We ran GFN1-xTB calculations in tblite on 9 crystals that contain nitrogen, and what you see in the table are the resulting minimum optical phonon frequency and density of states near the Fermi level.

```
crystal,structure,min. optical phonon at Γ (cm⁻¹),DOS within 0.2 eV of the Fermi level (states/eV per atom)
B3SbN4,Imm2,-130.55,0.314
AlB4AsN4,Cm,49.83,0.133
GaB3As2N2,Cm,-101.29,0.157
FeB3N4,P-6m2,-574.83,0.139
B2AsN,P3m1,202.24,0.015
B3SbAs2N2,P3m1,48.69,0.178
B2AsN,R3m,225.20,0.029
B3SbN4,Pmm2,-127.40,0.322
AlB3PN3,P3m1,-60.19,0.059
```

- The density of states near the Fermi level spans from 0.015 states/eV per atom for B2AsN (P3m1) up to 0.322 states/eV per atom for B3SbN4 (Pmm2).
- A crystal with a higher minimum optical phonon frequency here usually has a lower density of states near the Fermi level, though it isn't a strict rule.
- If you compare B3SbAs2N2 with FeB3N4, it goes against the trend. B3SbAs2N2 has the higher minimum optical phonon frequency (48.69 cm⁻¹ against -574.83 cm⁻¹), and still its density of states near the Fermi level (0.178 states/eV per atom) is higher than that of FeB3N4 (0.139 states/eV per atom).
- For the density of states near the Fermi level, the 3 crystals that contain antimony give a mean of 0.271 states/eV per atom, and all the others a mean of 0.089 states/eV per atom.

If you see a minus sign in front of a phonon frequency here, read it as an imaginary frequency. That is the sign that this form of the structure is not stable.